We computed density, formation energy and lattice parameter a with PET-MAD-S 1.6 in UPET 0.3.1 for 6 crystals with the zinc-blende structure that contain arsenic, and the table gives the results. The mean atomic mass column is not a result of the calculations but follows from the formula.

| crystal | density (g/cm³) | formation energy (eV/atom) | a (Å) | mean atomic mass (u) |
|---|---|---|---|---|
| BAs | 5.199 | -0.10 | 4.7846 | 43 |
| GaAs | 5.262 | -0.44 | 5.6731 | 72 |
| AlAs | 3.690 | -0.61 | 5.6816 | 51 |
| CdAs | 5.630 | 0.15 | 6.0460 | 94 |
| InAs | 5.545 | -0.38 | 6.1028 | 95 |
| BiAs | 6.375 | 0.35 | 6.6630 | 142 |

If you compare crystals two at a time, the one with the larger lattice parameter a mostly also has the higher mean atomic mass. The tendency does not hold for AlAs and GaAs. The lattice parameter a is 5.6816 Å for AlAs and 5.6731 Å for GaAs, while the mean atomic mass is 51 u and 72 u respectively, so the mean atomic mass of AlAs is lower. The lattice parameter a runs from 4.7846 Å for BAs up to 6.6630 Å for BiAs.